**Calculated elastic constant C11 and shear modulus of crystals of space group P4/mmm that contain nickel**

The table below lists the elastic constant C11 and shear modulus of 11 crystals of space group P4/mmm that contain nickel. All values were calculated with MACE-MPA-0 using MACE 0.3.16.

| crystal | C11 (GPa) | shear modulus (GPa) |
|---|---|---|
| Co2NiPt | 326 | 116 |
| NiW | 463 | 91 |
| Fe3Ni4Pt | 342 | 89 |
| Fe6CoNi | 343 | 87 |
| Co2NiAg | 217 | 72 |
| Zn2Fe3Ni5 | 258 | 70 |
| Ni6PbSb | 224 | 68 |
| MnNi6Pd5 | 251 | 67 |
| Fe5Co2Ni3 | 270 | 58 |
| Mn2ZnNi3 | 175 | 58 |
| Mn2Zn3Ni | 182 | 52 |

The values of the shear modulus extend from 52 GPa, obtained for Mn2Zn3Ni, up to 116 GPa, obtained for Co2NiPt. A tendency is seen for the shear modulus to increase with the elastic constant C11: crystals with a higher elastic constant C11 mostly show a higher shear modulus. The tendency does not hold for Fe5Co2Ni3 and Co2NiAg. Here Fe5Co2Ni3 has the higher elastic constant C11 (270 GPa, against 217 GPa for Co2NiAg), but its shear modulus, 58 GPa, is lower than the 72 GPa found for Co2NiAg.